# Computed volume per atom and maximum zone-centre phonon frequency without LO shift across crystals that contain lithium

Here are calculated values for 14 crystals that contain lithium, covering volume per atom and maximum zone-centre phonon frequency without LO shift, obtained with PBEsol using Quantum ESPRESSO.

```
crystal               volume per atom (Å³)  max. phonon at Γ, no LO shift (cm⁻¹)
Li2LaIn (Heusler)                   21.729                                 320.7
LiTlC (half-Heusler)                14.018                                 327.6
LiBr (wurtzite)                     24.481                                 336.6
LiCdN (half-Heusler)                12.463                                 336.9
Li3Au (Fm-3m)                       15.006                                 377.0
Li2AgAu (Heusler)                   14.559                                 404.1
LiAlSe2 (R3m)                       22.741                                 463.4
LiGaC (half-Heusler)                10.002                                 539.2
Li2CdGeO4 (C2/m)                    10.245                                 587.2
Li6Br3N (P-3m1)                     15.896                                 677.4
Li2O (Pn-3m)                        11.809                                 745.7
Li2MoO4 (spinel)                    10.547                                 897.2
Na2LiAlH6 (Fm-3m)                    9.652                                1645.9
LiHO (R3m)                           7.535                                3606.2
```

On the whole, a higher maximum zone-centre phonon frequency without LO shift goes along with a smaller volume per atom in this set. One pair that goes against the trend is LiAlSe2 and LiTlC. The maximum zone-centre phonon frequency without LO shift is 463.4 cm⁻¹ for LiAlSe2 and 327.6 cm⁻¹ for LiTlC, while the volume per atom is 22.741 Å³ and 14.018 Å³, so the volume per atom of LiAlSe2 is larger despite its higher maximum zone-centre phonon frequency without LO shift.

Averaged over the 4 entries that contain oxygen, the maximum zone-centre phonon frequency without LO shift is 1459.1 cm⁻¹, while the remaining crystals average 542.9 cm⁻¹. LiBr and LiCdN have nearly the same maximum zone-centre phonon frequency without LO shift (336.6 cm⁻¹ and 336.9 cm⁻¹), yet their volume per atom differs clearly, at 24.481 Å³ and 12.463 Å³.